# Calculated surface energy, minimum direct gap, mean nearest-neighbour distance and ionisation energy of films with (10-10) faces

The values below are surface energy, minimum direct gap, mean nearest-neighbour distance and ionisation energy of 7 films with (10-10) faces, computed with PBE as implemented in VASP 6.6.1.

```
crystal               crystal structure    film  surface energy (J/m²)  minimum direct gap (eV)  mean nearest-neighbour distance (Å)  ionisation energy (eV)
InSb(10-10)                    wurtzite  16.1 Å                  0.301                    0.284                                 2.85                     4.5
InP(10-10)                     wurtzite  14.5 Å                  0.508                    0.854                                 2.55                     5.1
PbSnS2(10-10)                      R-3m   7.3 Å                  0.229                    0.924                                 2.69                     5.0
Al3Ga3Sb3As2P(10-10)               P31m  12.5 Å                  0.421                    1.137                                 2.49                     4.7
InAs(10-10)                    wurtzite   3.8 Å                  0.330                    1.349                                 2.64                     5.1
MgZn5O6(10-10)                     P31m   9.9 Å                  0.901                    1.558                                 1.95                     6.2
MgTe(10-10)                      P6_422  14.2 Å                  0.324                    1.734                                 2.79                     5.7
```

Of all entries, MgZn5O6(10-10) has the highest ionisation energy, 6.2 eV, and InSb(10-10) the lowest, 4.5 eV. Where the ionisation energy is higher, the minimum direct gap is usually larger too. Compare InP(10-10) and Al3Ga3Sb3As2P(10-10): the ionisation energy is 5.1 eV for InP(10-10) and 4.7 eV for Al3Ga3Sb3As2P(10-10), yet the minimum direct gap of InP(10-10), 0.854 eV, is smaller than that of Al3Ga3Sb3As2P(10-10), 1.137 eV. The mean ionisation energy is 4.9 eV among the 3 crystals that contain indium and 5.4 eV among the others.